The density of states near the Fermi level and net spin moment per atom given here for 10 films with (111) faces are calculated values (LDA, FLEUR MaX-R8.1). Structural relaxation was carried out beforehand with PBE.

```json
[
  {"crystal": "CeY2Sn9(111)", "crystal structure": "–", "film": "8 Å, Y at the surface", "DOS within 0.2 eV of the Fermi level (states/eV per atom)": 0.9, "net moment per atom (μB)": 0.1},
  {"crystal": "FeNi3(111)", "crystal structure": "Cu3Au type", "film": "8.2 Å", "DOS within 0.2 eV of the Fermi level (states/eV per atom)": 0.9, "net moment per atom (μB)": 1.2},
  {"crystal": "Co(111)", "crystal structure": "fcc", "film": "12.2 Å", "DOS within 0.2 eV of the Fermi level (states/eV per atom)": 1.0, "net moment per atom (μB)": 1.6},
  {"crystal": "Ni3Ag2(111)", "crystal structure": "–", "film": "10 Å, Ag at the surface", "DOS within 0.2 eV of the Fermi level (states/eV per atom)": 1.3, "net moment per atom (μB)": 0.3},
  {"crystal": "Ni3Au2(111)", "crystal structure": "–", "film": "10 Å, Au at the surface", "DOS within 0.2 eV of the Fermi level (states/eV per atom)": 1.3, "net moment per atom (μB)": 0.3},
  {"crystal": "Fe3Pt(111)", "crystal structure": "Cu3Au type", "film": "6.5 Å", "DOS within 0.2 eV of the Fermi level (states/eV per atom)": 1.4, "net moment per atom (μB)": 2.2},
  {"crystal": "Fe2Ni3(111)", "crystal structure": "–", "film": "10 Å, Fe at the surface", "DOS within 0.2 eV of the Fermi level (states/eV per atom)": 1.5, "net moment per atom (μB)": 1.3},
  {"crystal": "CoRh(111)", "crystal structure": "–", "film": "8 Å, Rh at the surface", "DOS within 0.2 eV of the Fermi level (states/eV per atom)": 1.7, "net moment per atom (μB)": 1.1},
  {"crystal": "CoRu(111)", "crystal structure": "–", "film": "8 Å, Ru at the surface", "DOS within 0.2 eV of the Fermi level (states/eV per atom)": 1.7, "net moment per atom (μB)": 0.5},
  {"crystal": "Ni(111)", "crystal structure": "–", "film": "10 Å, Ni at the surface", "DOS within 0.2 eV of the Fermi level (states/eV per atom)": 1.9, "net moment per atom (μB)": 0.6}
]
```

In this set of crystals, the net spin moment per atom does not follow the density of states near the Fermi level in any clear way. Fe3Pt(111) has the largest net spin moment per atom of all entries, 2.2 μB, while CeY2Sn9(111) has the smallest net spin moment per atom, 0.1 μB. A mean net spin moment per atom of 1.6 μB is found for the 3 crystals that contain iron, and one of 0.6 μB for the rest.